Table of band gap, mean nearest-neighbour distance and formation energy for crystals that contain cadmium

Below, the band gap, mean nearest-neighbour distance and formation energy are listed for 7 crystals that contain cadmium. These values were obtained from calculations with PBE in VASP. The mean atomic mass is listed for reference. It follows from the formula and is not a result of the calculations.

```
crystal	structure	mean atomic mass (u)	band gap (eV)	mean nearest-neighbour distance (Å)	formation energy (eV/atom)
NaCd2	cubic Laves	82.6	0.00	3.182	-0.114
Rb2Cd8AsP5	P2/m	81.3	0.00	2.742	-0.209
Zn2CdNi	P4/mmm	75.5	0.00	2.613	-0.072
Mn2Cd2AsP	P4mm	73.4	0.00	2.537	-0.106
ZnCd4O5	I4/m	59.5	0.00	2.256	-1.046
AlGaIn2Cd2O8	C2/m	48.5	1.19	2.044	-1.721
In2CdSiO6	P-6m2	46.6	0.00	1.959	-1.498
```

Sorting by mean atomic mass and sorting by mean nearest-neighbour distance give the same order, with no exception. Of all crystals listed, NaCd2 has the largest mean nearest-neighbour distance, at 3.182 Å, and In2CdSiO6 the smallest, at 1.959 Å.